### Point defects in crystals that contain lanthanum: maximum gap near the Fermi level and maximum atomic spin moment

For 11 point defects in crystals that contain lanthanum, the table gives the maximum gap near the Fermi level and maximum atomic spin moment as calculated in CP2K 2026.2 at the LDA level. The geometries used here come from earlier relaxations with r2SCAN.

| crystal | crystal structure | defect | max. gap near the Fermi level (eV) | max. spin moment of an atom (μB) |
|---|---|---|---|---|
| KLaTi2O6 | P4/mmm | 8.33% N | 0.8 | 0.7 |
| LaTlSe2 | R-3m | Se-on-Tl antisite, cell of 28 atoms | 1.0 | 1.9 |
| CsLaS2 | R-3m | P-doped, cell of 28 atoms | 1.6 | 0.7 |
| LaGaS2O | Pbcm | P-doped, cell of 40 atoms | 1.7 | 0.5 |
| LaVO4 | I4_1/amd | 12.5% N | 1.7 | 0.8 |
| LaBr3 | P6_3/m | Se-doped, cell of 24 atoms | 2.5 | 0.8 |
| CaLaAlO4 | I4mm | Zn-doped, cell of 35 atoms | 2.8 | 0.1 |
| LaGaO3 | R-3c | Cd-doped, cell of 30 atoms | 3.0 | 0.1 |
| La3ScO6 | Amm2 | 16.7% F | 3.1 | 0.3 |
| LaAlO3 | R-3c | Hg-doped, cell of 70 atoms | 3.2 | 0.2 |
| LaYP2O8 | I-4m2 | 25% Ge | 4.9 | 0.1 |

- Compared pair by pair, the crystal whose maximum gap near the Fermi level is larger usually has the smaller maximum atomic spin moment.
- LaVO4 with 12.5% N and KLaTi2O6 with 8.33% N go against this tendency. LaVO4 with 12.5% N has the larger maximum gap near the Fermi level (1.7 eV against 0.8 eV), yet its maximum atomic spin moment is larger: 0.8 μB against 0.7 μB.
- The maximum gap near the Fermi level is largest for LaYP2O8 with 25% Ge, at 4.9 eV, and smallest for KLaTi2O6 with 8.33% N, at 0.8 eV.